### A table of ionisation energy, electron affinity and minimum direct gap for films that contain oxygen

We calculated the ionisation energy, electron affinity and minimum direct gap of 7 films that contain oxygen using optB88-vdW as implemented in CP2K. The table below collects the values. All crystal structures had been relaxed beforehand using r2SCAN.

```
crystal         crystal structure    film  ionisation energy (eV)  electron affinity (eV)  minimum direct gap (eV)
Cs2O(11-20)                  R-3m   4.1 Å                   2.342                     1.6                     0.75
HfO2(001)                    Pbca  10.1 Å                   7.596                     3.9                     3.72
HfTiO4(100)                 I-4m2   5.8 Å                   6.894                     4.4                     2.80
GaCuO2(11-20)                R-3m   4.5 Å                   4.959                     4.4                     0.54
NaReO4(001)                I4_1/a   8.7 Å                   8.377                     4.8                     3.58
NaSbO3(11-20)                 R-3  10.7 Å                   7.303                     5.2                     2.11
SrBi2O6(11-20)              P-31m   8.4 Å                   7.198                     6.5                     0.73
```

The ionisation energy and the minimum direct gap tended to go up together in this table. One exception was GaCuO2(11-20) compared with Cs2O(11-20). Its ionisation energy was higher, at 4.959 eV versus 2.342 eV, but its minimum direct gap, at 0.54 eV, was smaller than the 0.75 eV of Cs2O(11-20). NaSbO3(11-20) and SrBi2O6(11-20) had nearly the same ionisation energy, 7.303 eV and 7.198 eV, but clearly different minimum direct gaps: 2.11 eV and 0.73 eV.